**Calculated maximum atomic spin moment and mean nearest-neighbour distance of crystals of two elements**

Below are 14 crystals of two elements. Their maximum atomic spin moment and mean nearest-neighbour distance come from calculations with PBE in VASP 6.6.1.

| crystal | structure | max. spin moment of an atom (μB) | mean nearest-neighbour distance (Å) |
|---|---|---|---|
| TmAu | CsCl type | 1.33 | 3.123 |
| TiBr2 | fluorite | 1.63 | 2.888 |
| TbP | rock salt | 5.78 | 2.846 |
| HoP | rock salt | 3.76 | 2.823 |
| VPt3 | Cu3Au type | 1.46 | 2.770 |
| SmO | rock salt | 5.51 | 2.518 |
| Ni2Pd | CdI2 type | 0.74 | 2.513 |
| FeCo3 | P-6m2 | 2.44 | 2.475 |
| FeNi | CsCl type | 2.79 | 2.469 |
| Fe3Co | P4/mmm | 2.60 | 2.464 |
| Fe3Co | C2/m | 1.61 | 2.422 |
| Fe2As | P4/nmm | 2.50 | 2.404 |
| CoSe2 | Pnnm | 0.41 | 2.398 |
| MnN | rock salt | 2.77 | 2.058 |

There is no clear trend between maximum atomic spin moment and mean nearest-neighbour distance in this set of crystals. In the table, the maximum atomic spin moment ranges from 0.41 μB for CoSe2 to 5.78 μB for TbP. So TbP has the largest maximum atomic spin moment and CoSe2 the smallest maximum atomic spin moment.